## Lattice parameter b, formation energy, density and lattice parameter a of crystals of space group P2/m that contain phosphorus: calculated values

The following table covers 6 crystals of space group P2/m that contain phosphorus. The lattice parameter b, formation energy, density and lattice parameter a given there were calculated in UPET 0.3.1 with PET-MAD-S 1.6.

| crystal | b (Å) | formation energy (eV/atom) | density (g/cm³) | a (Å) |
|---|---|---|---|---|
| CaZn2AsP | 3.893 | -0.503 | 4.3 | 4.5149 |
| NaLaCd4P4 | 4.329 | -0.636 | 5.3 | 7.1337 |
| AlSbP2Br2 | 3.907 | -0.236 | 4.3 | 4.8082 |
| AlSbP2F2 | 4.114 | -1.090 | 3.6 | 4.9705 |
| NaLaZn4P4 | 4.057 | -0.750 | 4.6 | 6.9438 |
| AlSbP2Cl2 | 3.920 | -0.372 | 3.5 | 4.9182 |

Crystals with a larger lattice parameter a tend, on the whole, to have a larger lattice parameter b as well. An exception can be seen in NaLaZn4P4, whose lattice parameter a (6.9438 Å) is larger than that of AlSbP2F2 (4.9705 Å), while its lattice parameter b (4.057 Å) is smaller than that of AlSbP2F2 (4.114 Å).

At 7.1337 Å, the lattice parameter a of NaLaCd4P4 is the largest in the table. That of CaZn2AsP, at 4.5149 Å, is the smallest. The series AlSbP2F2 4.9705 Å, AlSbP2Cl2 4.9182 Å, AlSbP2Br2 4.8082 Å varies a single element down its group, and the lattice parameter a drops with each step.